Here are 7 point defects in crystals that contain titanium with their maximum shift of a host atom and density of states near the Fermi level. The values come from PBE calculations run in Quantum ESPRESSO.

| crystal | crystal structure | defect | max. shift of a host atom (Å) | DOS within 0.4 eV of the Fermi level (states/eV per atom) |
|---|---|---|---|---|
| Ti2AlCu | Pmmm | Cu-on-Al antisite, cell of 32 atoms | 0.03 | 1.03 |
| Ti4C3N | R-3m | N-on-C antisite (site 1 of 2), cell of 32 atoms | 0.02 | 0.25 |
| HfTiN2 | P4/mmm | Ti-on-Hf antisite, cell of 32 atoms | 0.05 | 0.42 |
| TiNbSi4 | Amm2 | Si vacancy (site 3 of 4), cell of 29 atoms | 0.16 | 0.33 |
| Ti2NbCN2 | P3m1 | Ti vacancy (next to 6 N), cell of 23 atoms | 0.09 | 0.34 |
| Ti3NbN4 | P4/mmm | N vacancy (next to 1 Nb and 5 Ti), cell of 31 atoms | 0.07 | 0.46 |
| Hf3TiN4 | Pm-3m | Ti vacancy, cell of 31 atoms | 0.10 | 0.36 |

The density of states near the Fermi level ranges from 0.25 states/eV per atom for the N-on-C antisite in Ti4C3N up to 1.03 states/eV per atom for the Cu-on-Al antisite in Ti2AlCu. The density of states near the Fermi level and the maximum shift of a host atom don't appear to be related in any obvious way here.